## Poisson's ratio, mean nearest-neighbour distance, elastic constant C13 and density for a set of crystals of two elements

For 16 crystals of two elements, the Poisson's ratio, mean nearest-neighbour distance, elastic constant C13 and density were calculated with MACE-MPA-0 using MACE 0.3.16. The results are given below.

<table>
<tr><th>crystal</th><th>structure</th><th>Poisson's ratio</th><th>mean nearest-neighbour distance (Å)</th><th>C13 (GPa)</th><th>density (g/cm³)</th></tr>
<tr><td>PtRu9</td><td>P-6m2</td><td>0.26</td><td>2.653</td><td>186</td><td>13.08</td></tr>
<tr><td>TaN</td><td>NiAs type</td><td>0.29</td><td>2.231</td><td>183</td><td>14.91</td></tr>
<tr><td>NbAl</td><td>P4/mmm</td><td>0.39</td><td>2.812</td><td>151</td><td>5.90</td></tr>
<tr><td>Co3Cu</td><td>P4/mmm</td><td>0.29</td><td>2.478</td><td>143</td><td>8.91</td></tr>
<tr><td>CuIr</td><td>WC type</td><td>0.33</td><td>2.650</td><td>138</td><td>15.89</td></tr>
<tr><td>Fe5Cu3</td><td>I4/mmm</td><td>0.34</td><td>2.524</td><td>130</td><td>8.16</td></tr>
<tr><td>FeCu</td><td>P4/mmm</td><td>0.34</td><td>2.502</td><td>120</td><td>8.28</td></tr>
<tr><td>ScRh5</td><td>P6/mmm</td><td>0.34</td><td>2.656</td><td>116</td><td>9.31</td></tr>
<tr><td>FePd</td><td>NiAs type</td><td>0.33</td><td>2.690</td><td>94</td><td>9.57</td></tr>
<tr><td>MoSn2</td><td>I4/mmm</td><td>0.32</td><td>2.911</td><td>76</td><td>9.43</td></tr>
<tr><td>Si7C5</td><td>P3m1</td><td>0.23</td><td>1.859</td><td>62</td><td>3.00</td></tr>
<tr><td>LuAl5</td><td>P6/mmm</td><td>0.36</td><td>2.780</td><td>51</td><td>4.53</td></tr>
<tr><td>Ge5Pb</td><td>P3m1</td><td>0.31</td><td>2.521</td><td>35</td><td>6.04</td></tr>
<tr><td>Mg3Sn</td><td>P6_3/mmc</td><td>0.36</td><td>3.156</td><td>31</td><td>3.49</td></tr>
<tr><td>SiPb3</td><td>R3m</td><td>0.42</td><td>2.776</td><td>30</td><td>7.54</td></tr>
<tr><td>Ga6O</td><td>R-3m</td><td>0.28</td><td>2.113</td><td>22</td><td>4.85</td></tr>
</table>

The Poisson's ratio is mostly higher where the mean nearest-neighbour distance is larger, though not in every case. The tendency does not hold for PtRu9 and FeCu. Although PtRu9 has the larger mean nearest-neighbour distance, 2.653 Å compared with 2.502 Å, its Poisson's ratio of 0.26 is lower than the 0.34 of FeCu.